The values below are calculated, not measured. They give the maximum atomic spin moment and gap between filled and empty levels of 9 point defects in crystals that contain thallium, from r2SCAN runs in VASP.

```
crystal     crystal structure                                            defect  max. spin moment of an atom (μB)  gap between filled and empty levels (eV)
Tl3AsSe3                  R3m                        Ti-doped, cell of 28 atoms                              0.68                                      0.34
Tl2O                        –                                    11.1% N, sheet                              0.49                                      0.71
Tl3SbS3                   R3m                         P-doped, cell of 28 atoms                              0.27                                      0.10
Tl2HgSiTe4              I-42m                  H interstitial, cell of 33 atoms                              0.23                                      0.05
TlAgGeF6                F-43m               Ge-on-Ag antisite, cell of 36 atoms                              0.22                                      0.00
TlGeI3                   Cmcm  Ge-on-I antisite (site 2 of 2), cell of 30 atoms                              0.20                                      0.48
TlBS3                  P2_1/c                                          12.5% Si                              0.19                                      0.56
Ba2TlPCl2               P-6m2               Tl-on-Ba antisite, cell of 24 atoms                              0.09                                      0.40
NaTlO2                   R-3m                      Na vacancy, cell of 27 atoms                              0.09                                      0.00
```

The maximum atomic spin moment does not follow the gap between filled and empty levels in any clear way here.